# Band gaps of crystals with the zinc-blende structure

Calculated values, AM05 in Elk: band gaps for 11 crystals with the zinc-blende structure, one row per crystal. The structures are not relaxed at this level. I took them from an r2SCAN relaxation done beforehand. Mean atomic masses follow from the formulas alone.

```
crystal,band gap (eV),mean atomic mass (u)
PdTe,0.00,117.0
CuBr,0.49,71.7
SiSn,0.49,73.4
SiGe,0.53,50.4
CdSe,0.53,95.7
CuCl,0.62,49.5
CuI,1.17,95.2
ZnSe,1.28,72.2
AlP,1.53,29.0
GaN,1.81,41.9
ZnS,2.14,48.7
```

ZnS has the largest band gap in the table (2.14 eV), and PdTe has the smallest band gap (0.00 eV). On the whole the band gap falls as the mean atomic mass rises, with some exceptions. Compare CuI and CuBr. The mean atomic mass of CuI is higher (95.2 u against 71.7 u), and still its band gap is larger (1.17 eV against 0.49 eV). The same kind of break shows up for CdSe and SiSn. With 95.7 u, CdSe has a higher mean atomic mass than SiSn with 73.4 u, but CdSe ends up with the larger band gap, 0.53 eV versus 0.49 eV. Similar mean atomic mass, different band gap: CuCl has 49.5 u and 0.62 eV, ZnS has 48.7 u and 2.14 eV. I followed one element down its group: CuCl 0.62 eV, CuBr 0.49 eV, CuI 1.17 eV. The band gap goes up at some steps and down at others.